The gap between filled and empty levels and maximum atomic spin moment of 6 point defects in crystals that contain nitrogen are listed below. They were computed with SIESTA, using PBEsol. The geometry of each crystal was relaxed beforehand, using HSE06.

| crystal | crystal structure | defect | gap between filled and empty levels (eV) | max. spin moment of an atom (μB) |
|---|---|---|---|---|
| Si2N2O | Cmc2_1 | H-doped, cell of 60 atoms | 0.792 | 0.221 |
| HC2N3 | Cmc2_1 | N interstitial, cell of 49 atoms | 0.434 | 0.538 |
| MgSiN2 | Pna2_1 | Se-doped, cell of 32 atoms | 0.402 | 0.369 |
| AgCSN | Pnnm | Sb-doped, cell of 64 atoms | 0.134 | 0.393 |
| Ge3N4 | P6_3/m | Fe-doped, cell of 42 atoms | 0.000 | 3.081 |
| Si3Sn3N8 | C2 | Sn vacancy (site 2 of 2), cell of 27 atoms | 0.000 | 0.663 |

The maximum atomic spin moment is largest for Fe-doped Ge3N4, with 3.081 μB. It is smallest for H-doped Si2N2O, with 0.221 μB. The maximum atomic spin moment and the gap between filled and empty levels tend to move in opposite directions. Where the maximum atomic spin moment is larger, the gap between filled and empty levels is mostly smaller. The N interstitial in HC2N3 and Se-doped MgSiN2 go against this tendency. The maximum atomic spin moment of the N interstitial in HC2N3 is larger, 0.538 μB against 0.369 μB. Yet its gap between filled and empty levels is larger, 0.434 eV against 0.402 eV.